This record gives calculated distance to the site's neighbours and density of states near the Fermi level for 8 point defects in crystals that contain selenium. The calculations were run in Quantum ESPRESSO with PBE.

```
crystal  crystal structure                     defect  mean distance to neighbours (Å)  DOS within 0.4 eV of the Fermi level (states/eV per atom)
SnTeSe                   –              25% As, sheet                           2.7160                                                      0.427
ZrTeSe                   –              25% Bi, sheet                           3.1226                                                      0.384
HfTaSe4                  –            12.5% Bi, sheet                           3.0217                                                      0.407
VSe2                     –            7.14% Br, sheet                           2.6590                                                      0.559
PdSe2                 Pa-3  I-doped, cell of 24 atoms                           2.8384                                                      0.581
TaMoSe4                  –              25% Bi, sheet                           2.8473                                                      0.398
CoSe2                 Pa-3                   6.25% Te                           2.5510                                                      0.556
Cd4Se3S              Pm-3m                     25% In                           2.8548                                                      0.138
```

In most cases, the crystals with the larger distance to the site's neighbours showed the lower density of states near the Fermi level. Against the tendency, I-doped PdSe2 shows a larger distance to the site's neighbours than CoSe2 with 6.25% Te (2.8384 Å vs. 2.5510 Å), while its density of states near the Fermi level is higher (0.581 states/eV per atom vs. 0.556 states/eV per atom). I-doped PdSe2 and TaMoSe4 with 25% Bi had nearly the same distance to the site's neighbours (2.8384 Å and 2.8473 Å) but clearly different density of states near the Fermi level: 0.581 states/eV per atom against 0.398 states/eV per atom. The density of states near the Fermi level ranged from 0.138 states/eV per atom for Cd4Se3S with 25% In to 0.581 states/eV per atom for I-doped PdSe2.